Films that contain tungsten, calculated surface energy, density of states near the Fermi level and work function

The table lists 7 films that contain tungsten with their surface energy, density of states near the Fermi level and work function, calculated with PBE in GPAW.

```
crystal        crystal structure    film  surface energy (J/m²)  DOS within 0.2 eV of the Fermi level (states/eV per atom)  work function (eV)
NbW2(001)                 I4/mmm  19.4 Å                   4.35                                                        1.0                4.11
CrW4(0001)                  R-3m   4.5 Å                   3.66                                                        1.3                3.87
W2B(101)                  I4/mcm   5.4 Å                   3.36                                                        0.7                4.28
WMo(110)               CsCl type  13.5 Å                   3.05                                                        0.7                4.67
TiWSi4(110)                 F222   6.1 Å                   2.34                                                        0.6                4.29
CoWP(010)                   Pnma   3.8 Å                   2.25                                                        1.0                4.54
WMoSb2(11-20)              P-6m2   3.6 Å                   1.40                                                        1.7                4.72
```

- The highest surface energy in the table is found for NbW2(001) (4.35 J/m²), the lowest for WMoSb2(11-20) (1.40 J/m²).
- Crystals with a higher surface energy mostly have a smaller work function.
- NbW2(001) and CrW4(0001) run against this. NbW2(001) has the higher surface energy (4.35 J/m² against 3.66 J/m²), but its work function, 4.11 eV, is larger than the 3.87 eV of CrW4(0001).